Below are calculated densities of states near the Fermi level for 14 crystals of space group Pmm2. The method throughout is PBE, and the code is SIESTA 5.4.2. Keep in mind that the geometries were taken from a PBEsol relaxation done beforehand. The mean atomic mass column is taken from the formula, not from any of the runs.

\begin{tabular}{lrr}
\hline
crystal & DOS within 0.2 eV of the Fermi level (states/eV per atom) & mean atomic mass (u) \\
\hline
TaSn2SbO6 & 0.226 & 63.61 \\
ZrTi3Si4 & 0.490 & 43.40 \\
NbSn2SbO6 & 0.237 & 54.81 \\
Al3Ag3AuSb & 0.338 & 90.41 \\
ZrNbGe2O6 & 0.216 & 42.54 \\
Fe4Co3Ni & 0.970 & 57.36 \\
ZrTi2TaSi4 & 0.567 & 60.03 \\
VSn2SbO6 & 0.239 & 50.61 \\
FeCo2Ni4Au & 0.998 & 75.68 \\
Fe3Co & 1.352 & 56.62 \\
Cr2WMoN4 & 0.557 & 54.98 \\
HfTi3C2N2 & 0.272 & 46.77 \\
Ag3AuBi3Sb & 0.343 & 158.66 \\
WMoC2 & 0.186 & 75.95 \\
\hline
\end{tabular}

No crystal in the table has a density of states near the Fermi level above that of Fe3Co (1.352 states/eV per atom) or below that of WMoC2 (0.186 states/eV per atom). Do not look for a trend between the mean atomic mass and the density of states near the Fermi level here, because the table does not show one. Look at VSn2SbO6 0.239 states/eV per atom, NbSn2SbO6 0.237 states/eV per atom, TaSn2SbO6 0.226 states/eV per atom. One element is swapped for the next one down its group each time, and the density of states near the Fermi level decreases at every step.